On the electron affinity and mean nearest-neighbour distance of films that contain zinc

We calculated the electron affinity and mean nearest-neighbour distance of 9 films that contain zinc with PBEsol, running SIESTA, and the values are set out in the table below.

\begin{tabular}{lrrrr}
\hline
crystal & crystal structure & film & electron affinity (eV) & mean nearest-neighbour distance (Å) \\
\hline
ZnGeAs2(110) & I-42d & 6.1 Å & 4.9 & 2.440 \\
Zn2Si2SbAsP2(11-20) & – & 8 Å, Sb at the surface & 4.6 & 2.346 \\
ZnO(10-10) & wurtzite & 8.4 Å & 4.5 & 1.906 \\
ZnCdO2(11-20) & R3m & 5.1 Å & 4.5 & 1.959 \\
MgZnF4(100) & P-42\_1m & 9.5 Å & 3.9 & 1.980 \\
ZnCdPF(11-20) & P-6m2 & 4.0 Å & 3.8 & 2.285 \\
HgZnTe2(11-20) & P3m1 & 6.8 Å & 3.4 & 2.661 \\
BaZn2As2(101) & I4/mmm & 3.9 Å & 3.0 & 2.612 \\
MgZnO2(110) & P4/mmm & 6.3 Å & 3.0 & 2.108 \\
\hline
\end{tabular}

The mean nearest-neighbour distance and the electron affinity did not show any clear connection here.